### Table of work function and density of states near the Fermi level, films that contain copper

Calculations with LDA in SIESTA gave work function and density of states near the Fermi level for 11 films that contain copper. The results are listed below. Before these calculations, the structures had been relaxed with PBEsol.

```
crystal            crystal structure                    film  work function (eV)  DOS within 0.2 eV of the Fermi level (states/eV per atom)
Al6Cu3Ir(11-20)                    –  8 Å, Al at the surface                4.67                                                       0.27
Y2NiCuGe(100)                      –  8 Å, Cu at the surface                3.54                                                       0.83
Al2CuRh(110)                  P4/mmm                   8.4 Å                4.77                                                       0.42
Al5Cu(100)                      Cmmm                   3.9 Å                4.25                                                       0.56
CuAu2(001)                      C2/c                   9.1 Å                5.51                                                       0.27
TiCu(11-20)                  WC type                   5.3 Å                3.15                                                       1.28
YCu2Si2(100)                       –  8 Å, Cu at the surface                4.16                                                       0.45
Al2CuRu(110)                  P4/mmm                   6.4 Å                4.86                                                       0.43
AlNiCu(110)                     I4mm                   6.2 Å                4.87                                                       0.42
In2NiCu2Au(11-20)               P3m1                   6.6 Å                4.73                                                       0.40
Al2CoCu(100)                  Pmn2_1                   6.2 Å                4.76                                                       0.70
```

A larger work function mostly goes with a lower density of states near the Fermi level. Al2CuRu(110) does not follow this. Its work function is larger than that of Al6Cu3Ir(11-20), 4.86 eV against 4.67 eV. Yet its density of states near the Fermi level is higher: 0.43 states/eV per atom against 0.27 states/eV per atom. A further exception follows. Al2CoCu(100) has a larger work function than YCu2Si2(100) (4.76 eV against 4.16 eV). Its density of states near the Fermi level is higher (0.70 states/eV per atom against 0.45 states/eV per atom). Compare Al6Cu3Ir(11-20) and Al2CoCu(100). The work function is 4.67 eV and 4.76 eV, nearly equal. The density of states near the Fermi level is 0.27 states/eV per atom and 0.70 states/eV per atom, clearly different.